## Table of films that contain zinc with electron affinity, ionisation energy and band gap

I computed electron affinity, ionisation energy and band gap for 7 films that contain zinc with optB86b-vdW, using VASP. The results are in the table. I relaxed all crystal structures with PBEsol before these calculations.

| crystal | crystal structure | film | electron affinity (eV) | ionisation energy (eV) | band gap (eV) |
|---|---|---|---|---|---|
| MgZnO2(010) | Pmc2_1 | 16.8 Å | 3.6 | 5.31 | 1.690 |
| Zn7Al7P5S7N2(11-20) | – | 13 Å, N at the surface | 3.8 | 5.52 | 1.732 |
| Zn7Al7Sb2P5S7(11-20) | – | 13 Å, Sb at the surface | 4.0 | 5.59 | 1.544 |
| ZnCdSeS(11-20) | R3m | 12.0 Å | 4.3 | 5.77 | 1.432 |
| Zn7Al7As2P5S7(11-20) | – | 13 Å, As at the surface | 4.1 | 5.89 | 1.773 |
| ZnAlPS(11-20) | – | 13 Å, P at the surface | 4.2 | 5.96 | 1.794 |
| ZnCd4Se2S3(100) | Imm2 | 8.2 Å | 4.4 | 6.02 | 1.640 |

The electron affinity does not track the band gap here, as far as I can see. I split the table: 4 crystals contain phosphorus, with a mean band gap of 1.711 eV. The rest have a mean of 1.587 eV.